**The minimum direct gap and layer spacing of sheets that contain iodine**

Each of the 14 sheets that contain iodine below appears with its minimum direct gap and layer spacing. The values come from calculations with PBE+D3(BJ) in VASP.

```
crystal                    form  minimum direct gap (eV)  layer spacing (Å)
LiIO4                  2 layers                    1.970               2.99
SI2O6                  2 layers                    2.121               4.21
ZrPI                   2 layers                    0.808               6.32
InTeI                  2 layers                    1.312               6.85
BiTeI                  3 layers                    0.990               6.87
BiSbI6                 3 layers                    2.181               6.87
MgI2        parallel, I over Mg                    3.886               6.87
Zn2PI        parallel, I over P                    0.744               7.57
CdI2         parallel, I over I                    2.578               7.61
In2SbI                 3 layers                    0.660               8.80
YIO                    2 layers                    3.750               9.13
Hf2IBrN2  turned 180°, I over N                    1.875              10.07
HfIN                   3 layers                    2.122              10.39
ZrHfI2N2               2 layers                    1.901              10.41
```

The layer spacing varies from crystal to crystal without any evident link to the minimum direct gap. With almost equal minimum direct gap (2.121 eV for SI2O6, 2.122 eV for HfIN), the two crystals still reach quite different values of layer spacing, 4.21 Å and 10.39 Å. ZrHfI2N2 has the largest layer spacing in the table, 10.41 Å, and LiIO4 the smallest, 2.99 Å. Of the crystals in the table, 3 contain nitrogen. Their mean layer spacing is 10.29 Å, against 6.74 Å for the remainder.